Computed defect formation energy and maximum shift of a host atom of point defects in crystals that contain indium

This table holds defect formation energy and maximum shift of a host atom of 14 point defects in crystals that contain indium. None of it is measured. I calculated everything with r2SCAN in VASP.

```
crystal     crystal structure                                                      defect  defect formation energy (eV)  max. shift of a host atom (Å)
Al4InAs2P3                R3m           Al-on-As antisite (site 1 of 2), cell of 30 atoms                         4.224                           0.15
In4SbP3                 P-43m                          Sb-on-P antisite, cell of 32 atoms                         0.344                           0.20
Al5InSb6                   Pm                  Sb vacancy (site 5 of 6), cell of 23 atoms                         3.866                           0.68
AlIn6As6P                  Cm                            P interstitial, cell of 29 atoms                         2.225                           0.94
ScInN2                   R-3m         N vacancy (next to 3 In and 3 Sc), cell of 31 atoms                         2.977                           0.09
InCuSe2                 P-4m2                           Cu interstitial, cell of 33 atoms                         1.950                           0.20
KInS2                    R-3m                          In-on-K antisite, cell of 28 atoms                         2.039                           0.03
Ga3InSb4                P-43m                         Sb-on-Ga antisite, cell of 32 atoms                         1.880                           0.27
GaInAsN                  P3m1                           Cu interstitial, cell of 37 atoms                         1.749                           0.14
Ga2InAs3                 P3m1           Ga-on-As antisite (site 3 of 6), cell of 36 atoms                         2.248                           0.02
AlGaIn4Sb6                 Pm  Sb vacancy (next to 1 Al, 1 Ga and 2 In), cell of 23 atoms                         2.795                           0.65
Sc3InN4                  Pmmm                   N vacancy (site 1 of 3), cell of 31 atoms                         4.503                           0.09
LiMn2InTe4              I-42m                         In-on-Mn antisite, cell of 32 atoms                         1.015                           0.17
AlIn5As6                 P3m1                           Al interstitial, cell of 37 atoms                         2.878                           0.68
```

- The defect formation energy is highest for the N vacancy in Sc3InN4, with 4.503 eV, and lowest for the Sb-on-P antisite in In4SbP3, with 0.344 eV.
- Sorting by defect formation energy gives no clear order in the maximum shift of a host atom.
- For the P interstitial in AlIn6As6P and the Ga-on-As antisite in Ga2InAs3 the defect formation energy is almost equal (2.225 eV, 2.248 eV). Their maximum shifts of a host atom differ clearly, 0.94 Å and 0.02 Å.
- Crystals that contain aluminium (5 of them) show a mean defect formation energy of 3.198 eV. The others show 2.078 eV.

The defects are neutral, and their energies are for atoms exchanged with the pure elements.